For 8 films that contain arsenic, PW91 calculations in GPAW 26.7.0 yield the electron affinity, band gap and ionisation energy shown in the table. These calculations use structures previously relaxed with PBEsol.

| crystal | crystal structure | film | electron affinity (eV) | band gap (eV) | ionisation energy (eV) |
|---|---|---|---|---|---|
| NaSrAs(10-10) | P-62m | 13.5 Å | 2.30 | 0.5 | 2.791 |
| Al2GaAsP2(11-20) | P3m1 | 3.9 Å | 3.77 | 2.0 | 5.777 |
| Ga3As2N(100) | Imm2 | 7.5 Å | 3.83 | 1.4 | 5.184 |
| GaInAs2(100) | Pmn2_1 | 8.3 Å | 3.94 | 1.1 | 4.993 |
| GaIn2As3(100) | Imm2 | 8.4 Å | 3.98 | 1.0 | 4.948 |
| Al2Ga2In2Sb3As3(100) | – | 8 Å, Sb at the surface | 4.00 | 0.4 | 4.360 |
| In6Sb2AsP3(010) | Cm | 19.5 Å | 4.21 | 0.4 | 4.586 |
| AlGa2As2P(100) | I-4m2 | 5.9 Å | 4.99 | 0.3 | 5.249 |

AlGa2As2P(100) has the largest electron affinity in the table, at 4.99 eV, and NaSrAs(10-10) the smallest, at 2.30 eV. A larger electron affinity usually goes with a smaller band gap in this set.

The trend fails for Ga3As2N(100) against NaSrAs(10-10): Ga3As2N(100) leads in electron affinity (3.83 eV against 2.30 eV), but its band gap is larger (1.4 eV against 0.5 eV). GaInAs2(100) and Al2Ga2In2Sb3As3(100) agree closely in electron affinity at 3.94 eV and 4.00 eV, but their band gaps of 1.1 eV and 0.4 eV are clearly apart.